Computed minimum optical phonon frequency, volume per atom and maximum zone-centre phonon frequency without LO shift of crystals of three elements

For 11 crystals of three elements, we calculated the minimum optical phonon frequency, volume per atom and maximum zone-centre phonon frequency without LO shift with PW91 in SIESTA, and the results are collected below.

```json
[
  {"crystal": "ZrTiO4 (Cmmm)", "min. optical phonon at Γ (cm⁻¹)": -203.9, "volume per atom (Å³)": 11.84, "max. phonon at Γ, no LO shift (cm⁻¹)": 769.8},
  {"crystal": "GeSb2S4 (I-4m2)", "min. optical phonon at Γ (cm⁻¹)": -163.6, "volume per atom (Å³)": 24.00, "max. phonon at Γ, no LO shift (cm⁻¹)": 215.6},
  {"crystal": "CuSbF4 (Cmmm)", "min. optical phonon at Γ (cm⁻¹)": -63.8, "volume per atom (Å³)": 15.15, "max. phonon at Γ, no LO shift (cm⁻¹)": 406.5},
  {"crystal": "BaSbBr (Fdd2)", "min. optical phonon at Γ (cm⁻¹)": 29.4, "volume per atom (Å³)": 39.95, "max. phonon at Γ, no LO shift (cm⁻¹)": 106.4},
  {"crystal": "BaPI (Cc)", "min. optical phonon at Γ (cm⁻¹)": 31.9, "volume per atom (Å³)": 36.92, "max. phonon at Γ, no LO shift (cm⁻¹)": 179.3},
  {"crystal": "ZnCdSe2 (R3m)", "min. optical phonon at Γ (cm⁻¹)": 33.3, "volume per atom (Å³)": 26.82, "max. phonon at Γ, no LO shift (cm⁻¹)": 204.4},
  {"crystal": "InCu2Ag3 (P-6m2)", "min. optical phonon at Γ (cm⁻¹)": 44.0, "volume per atom (Å³)": 16.81, "max. phonon at Γ, no LO shift (cm⁻¹)": 208.1},
  {"crystal": "Cu3AuSn4 (C2/m)", "min. optical phonon at Γ (cm⁻¹)": 46.6, "volume per atom (Å³)": 20.41, "max. phonon at Γ, no LO shift (cm⁻¹)": 220.6},
  {"crystal": "Ca2HN (P-3m1)", "min. optical phonon at Γ (cm⁻¹)": 179.3, "volume per atom (Å³)": 16.42, "max. phonon at Γ, no LO shift (cm⁻¹)": 760.1},
  {"crystal": "MgAlRh2 (Heusler)", "min. optical phonon at Γ (cm⁻¹)": 187.7, "volume per atom (Å³)": 14.27, "max. phonon at Γ, no LO shift (cm⁻¹)": 342.9},
  {"crystal": "TaVC2 (P4/mmm)", "min. optical phonon at Γ (cm⁻¹)": 201.6, "volume per atom (Å³)": 10.33, "max. phonon at Γ, no LO shift (cm⁻¹)": 675.9}
]
```

Of all the entries, BaSbBr comes out with the largest volume per atom (39.95 Å³) and TaVC2 with the smallest volume per atom (10.33 Å³). Broadly speaking, crystals whose maximum zone-centre phonon frequency without LO shift is higher mostly have a smaller volume per atom. One exception is Ca2HN against MgAlRh2: Ca2HN has the higher maximum zone-centre phonon frequency without LO shift (760.1 cm⁻¹ against 342.9 cm⁻¹), yet its volume per atom is larger, at 16.42 Å³ compared with 14.27 Å³.

Negative values in the phonon table stand for imaginary frequencies, which means the structure is not stable in this form.